Density of states near the Fermi level and surface energy of films with (110) faces

The table below collects the density of states near the Fermi level and surface energy for 14 films with (110) faces, computed with WC in SIESTA 5.4.2.

<table>
<tr><th>crystal</th><th>crystal structure</th><th>film</th><th>DOS within 0.2 eV of the Fermi level (states/eV per atom)</th><th>surface energy (J/m²)</th></tr>
<tr><td>NiCu(110)</td><td>P4/mmm</td><td>7.0 Å</td><td>1.691</td><td>2.50</td></tr>
<tr><td>Ti(110)</td><td>fcc</td><td>10.0 Å</td><td>1.647</td><td>2.23</td></tr>
<tr><td>BaCa(110)</td><td>CsCl type</td><td>16.4 Å</td><td>1.345</td><td>0.60</td></tr>
<tr><td>FeNi(110)</td><td>P4/mmm</td><td>7.0 Å</td><td>1.038</td><td>3.07</td></tr>
<tr><td>TiMoN(110)</td><td>I4_1md</td><td>5.9 Å</td><td>0.973</td><td>3.07</td></tr>
<tr><td>FeCo(110)</td><td>Cmme</td><td>9.1 Å</td><td>0.967</td><td>3.16</td></tr>
<tr><td>ZnNi(110)</td><td>P4/mmm</td><td>7.7 Å</td><td>0.654</td><td>2.32</td></tr>
<tr><td>FeN(110)</td><td>zinc blende</td><td>9.0 Å</td><td>0.646</td><td>1.78</td></tr>
<tr><td>Al3Rh(110)</td><td>P4/mmm</td><td>10.1 Å</td><td>0.601</td><td>1.74</td></tr>
<tr><td>LuS(110)</td><td>rock salt</td><td>7.5 Å</td><td>0.428</td><td>1.30</td></tr>
<tr><td>LiPd2Sb(110)</td><td>Heusler</td><td>11.3 Å</td><td>0.416</td><td>0.97</td></tr>
<tr><td>LaH2(110)</td><td>fluorite</td><td>9.9 Å</td><td>0.303</td><td>1.00</td></tr>
<tr><td>GaBi(110)</td><td>zinc blende</td><td>6.8 Å</td><td>0.150</td><td>0.44</td></tr>
<tr><td>InBi(110)</td><td>zinc blende</td><td>7.3 Å</td><td>0.121</td><td>0.37</td></tr>
</table>

Nothing in the table has a density of states near the Fermi level above that of NiCu(110), 1.691 states/eV per atom, or below that of InBi(110), 0.121 states/eV per atom. Broadly, crystals with a higher density of states near the Fermi level also have a higher surface energy, though not every pair follows this. One exception is BaCa(110) against FeN(110): BaCa(110) has the higher density of states near the Fermi level (1.345 states/eV per atom against 0.646 states/eV per atom), yet its surface energy is lower, 0.60 J/m² against 1.78 J/m².